A table of defect formation energy and density of states near the Fermi level for point defects in crystals that contain tantalum

In this example we computed the defect formation energy and density of states near the Fermi level of 9 point defects in crystals that contain tantalum. Every calculation used PBEsol and was run in GPAW.

```
crystal     crystal structure                               defect  defect formation energy (eV)  DOS within 0.4 eV of the Fermi level (states/eV per atom)
TaSnS2               P6_3/mmc     O interstitial, cell of 33 atoms                        −1.914                                                       0.30
TiTaSi4                  F222         Ti vacancy, cell of 35 atoms                         3.989                                                       0.30
HfTa2Ge6                 C222         Ta vacancy, cell of 35 atoms                         2.836                                                       0.31
Ta4GaSe8                F-43m    Ta interstitial, cell of 27 atoms                         2.098                                                       0.37
TiTaNb2Si4               Pmm2  Si-on-Ti antisite, cell of 32 atoms                         1.859                                                       0.49
Ta4CN                   P-3m1          N vacancy, cell of 23 atoms                         3.506                                                       0.52
Ti3TaSi4                 Pmmm         Ta vacancy, cell of 31 atoms                         1.241                                                       0.61
TiTaAl2                  Pmmm         Ti vacancy, cell of 31 atoms                         2.108                                                       0.66
TaNbC2                   Pmm2  Nb-on-Ta antisite, cell of 32 atoms                         0.046                                                       0.74
```

In this set of crystals, the density of states near the Fermi level told us little about the defect formation energy. We saw no clear pattern between them.

Each defect was neutral, and each defect energy was taken relative to the pure elements with which atoms were exchanged.